# Computed maximum shift of a host atom, outward shift of the neighbours and density of states near the Fermi level of point defects in crystals that contain oxygen

Calculations with PBE in CP2K supplied the maximum shift of a host atom, outward shift of the neighbours and density of states near the Fermi level of the 8 point defects in crystals that contain oxygen shown in the table.

| crystal | crystal structure | defect | max. shift of a host atom (Å) | mean outward shift of neighbours (Å) | DOS within 0.4 eV of the Fermi level (states/eV per atom) |
|---|---|---|---|---|---|
| Sr2CuO3 | Immm | Sr vacancy, cell of 29 atoms | 0.2 | 0.2 | 0.152 |
| CaTaO3 | cubic perovskite | Ca vacancy, cell of 39 atoms | 0.1 | 0.1 | 0.216 |
| La2BiO2 | I4/mmm | Bi vacancy, cell of 24 atoms | 0.1 | 0.0 | 0.216 |
| CaCuO2 | P4/mmm | Cu vacancy, cell of 31 atoms | 0.1 | 0.1 | 0.222 |
| ReTcO6 | P4/mmm | O vacancy (next to 2 Re), cell of 31 atoms | 0.2 | 0.1 | 0.322 |
| TiIrO4 | Cmmm | O vacancy (next to 2 Ir and 1 Ti), cell of 23 atoms | 0.1 | 0.0 | 0.432 |
| BaMoO3 | cubic perovskite | O vacancy, cell of 39 atoms | 0.0 | 0.0 | 0.455 |
| SrCaRu2O6 | Amm2 | O vacancy (site 4 of 4), cell of 29 atoms | 0.2 | 0.0 | 0.712 |

Where the density of states near the Fermi level is higher, the outward shift of the neighbours is usually smaller. One departure from the trend concerns the O vacancy in ReTcO6 and the Bi vacancy in La2BiO2. The density of states near the Fermi level is 0.322 states/eV per atom for the O vacancy in ReTcO6 and 0.216 states/eV per atom for the Bi vacancy in La2BiO2, while the outward shift of the neighbours is 0.1 Å and 0.0 Å respectively, so the outward shift of the neighbours of the O vacancy in ReTcO6 is larger.